**Table of mean nearest-neighbour distance, work function and surface energy for films with (110) faces that contain tin**

Using SIESTA at the PBEsol level, we calculated the mean nearest-neighbour distance, work function and surface energy of 7 films with (110) faces that contain tin. The results are tabulated below.

```
crystal,crystal structure,film,mean nearest-neighbour distance (Å),work function (eV),surface energy (J/m²)
Sn(110),fcc,8.4 Å,3.1648,3.957,0.5
LiMgSn(110),half-Heusler,4.5 Å,2.8704,3.065,0.6
AgAu2Sn(110),Cmcm,10.2 Å,2.8567,4.575,1.1
LiAg2Sn(110),Heusler,4.6 Å,2.7867,3.919,0.8
Li2AgSn(110),F-43m,9.3 Å,2.7248,3.986,0.9
PtSn4(110),Ccce,8.4 Å,2.7103,4.155,0.8
Cu2AuSn(110),Cmcm,10.0 Å,2.5890,4.419,1.0
```

Crystals with a larger work function generally have a higher surface energy as well, although the trend is not without exceptions. For Sn(110) and LiMgSn(110) the pattern is reversed: Sn(110) has the larger work function (3.957 eV vs 3.065 eV) but the lower surface energy (0.5 J/m² vs 0.6 J/m²). The work function ranges from 3.065 eV for LiMgSn(110) to 4.575 eV for AgAu2Sn(110). The mean work function is 3.657 eV among the 3 crystals that contain lithium and 4.277 eV among the rest. A near-identical work function, 3.957 eV for Sn(110) and 3.986 eV for Li2AgSn(110), does not bring a similar surface energy. The values are 0.5 J/m² and 0.9 J/m².